The table lists the surface energy and mean nearest-neighbour distance of 7 films with (10-11) faces, calculated with PET-OMat-S in UPET 0.3.1.

| crystal | crystal structure | film | surface energy (J/m²) | mean nearest-neighbour distance (Å) |
|---|---|---|---|---|
| K3P(10-11) | P6_3/mmc | 8.9 Å | 0.217 | 3.325 |
| NaIn2(10-11) | P6/mmm | 13.8 Å | 0.284 | 3.136 |
| GeSb2Te4(10-11) | R-3m | 7.3 Å | 0.156 | 2.857 |
| BaCd2As2(10-11) | P-3m1 | 10.6 Å | 0.298 | 2.842 |
| AgAu(10-11) | R-3m | 5.0 Å | 0.780 | 2.810 |
| MoB2(10-11) | P6/mmm | 4.1 Å | 1.405 | 1.871 |
| TiNiO3(10-11) | R-3 | 8.4 Å | 1.262 | 1.871 |

At the two ends of the range in surface energy stand MoB2(10-11), with 1.405 J/m², and GeSb2Te4(10-11), with 0.156 J/m². Where the surface energy is higher, the mean nearest-neighbour distance is mostly smaller. Compare K3P(10-11) and GeSb2Te4(10-11). The surface energy is higher for K3P(10-11) (0.217 J/m²) than for GeSb2Te4(10-11) (0.156 J/m²), while the mean nearest-neighbour distance is larger for K3P(10-11) (3.325 Å) than for GeSb2Te4(10-11) (2.857 Å).